## Record of elastic constant C11, density and mean nearest-neighbour distance for crystals of space group Im-3m

Below: elastic constant C11, density and mean nearest-neighbour distance for 7 crystals of space group Im-3m, as calculated with MEAM in LAMMPS.

| crystal | C11 (GPa) | density (g/cm³) | mean nearest-neighbour distance (Å) |
|---|---|---|---|
| Li7Mg | 10 | 0.731 | 3.00 |
| Li3Mg5 | 29 | 1.399 | 3.02 |
| LiMg7 | 44 | 1.637 | 3.08 |
| Mn3Fe5 | 221 | 7.721 | 2.49 |
| Fe4Co3Ni | 236 | 8.210 | 2.47 |
| Mn3Ni5 | 121 | 8.284 | 2.46 |
| Mn3Co5 | 184 | 8.454 | 2.45 |

A higher density tended to go with a higher elastic constant C11 in this table. Against this tendency, the elastic constant C11 of Mn3Ni5 (121 GPa) was lower than that of Mn3Fe5 (221 GPa), even though Mn3Ni5 had the higher density (8.284 g/cm³ against 7.721 g/cm³). Fe4Co3Ni came out with the highest elastic constant C11 (236 GPa), while Li7Mg had the lowest elastic constant C11 (10 GPa). Although the density was almost equal for Fe4Co3Ni and Mn3Ni5 (8.210 g/cm³, 8.284 g/cm³), the elastic constant C11 was 236 GPa for Fe4Co3Ni and 121 GPa for Mn3Ni5. Averaged over the 3 crystals that contain magnesium, the elastic constant C11 was 28 GPa, against 190 GPa for the rest.